Results for point defects in crystals that contain nickel: change in volume per atom and density of states near the Fermi level

We calculate change in volume per atom and density of states near the Fermi level for 9 point defects in crystals that contain nickel with PBE, using the unnamed code, and list them below.

```
crystal      crystal structure                      defect  change in volume (%)  DOS within 0.4 eV of the Fermi level (states/eV per atom)
Co2NiSi6                 P-3m1  As-doped, cell of 36 atoms                 0.995                                                      0.239
Co4NiSi10                 C2/m                    12.5% Pt                 2.441                                                      0.268
Co2Ni3PtSi6                 Pm                    8.33% Pd                 0.974                                                      0.280
NiPdSi2                 P2_1/m                    6.25% Ga                 0.494                                                      0.305
NiMoP2                P6_3/mmc  Nb-doped, cell of 32 atoms                 0.571                                                      0.334
Al3CoNiPt                 C2/m  Au-doped, cell of 24 atoms                 1.022                                                      0.515
TaNi3                     Pmmn  Hf-doped, cell of 32 atoms                 0.677                                                      0.635
Fe2Ni2CuAu                  Pm                      25% Zn                −1.868                                                      0.862
Mn2FeCo3Ni6               Pmm2                    8.33% Li                 0.207                                                      1.086
```

A larger change in volume per atom mostly comes with a lower density of states near the Fermi level. Not every pair follows the rule. The change in volume per atom of Au-doped Al3CoNiPt is larger than that of Co2Ni3PtSi6 with 8.33% Pd, 1.022 % against 0.974 %, yet its density of states near the Fermi level, 0.515 states/eV per atom, is higher than that of Co2Ni3PtSi6 with 8.33% Pd, 0.280 states/eV per atom.

Another case: Hf-doped TaNi3 shows a larger change in volume per atom than NiPdSi2 with 6.25% Ga does (0.677 % and 0.494 %), and still its density of states near the Fermi level, at 0.635 states/eV per atom, is higher than the 0.305 states/eV per atom of NiPdSi2 with 6.25% Ga. Of all entries, Fe2Ni2CuAu with 25% Zn shows the smallest change in volume per atom, −1.868 %, and Co4NiSi10 with 12.5% Pt the largest change in volume per atom, 2.441 %. Of the crystals listed, 5 contain cobalt. Their mean change in volume per atom is 1.128 %, that of the others −0.032 %.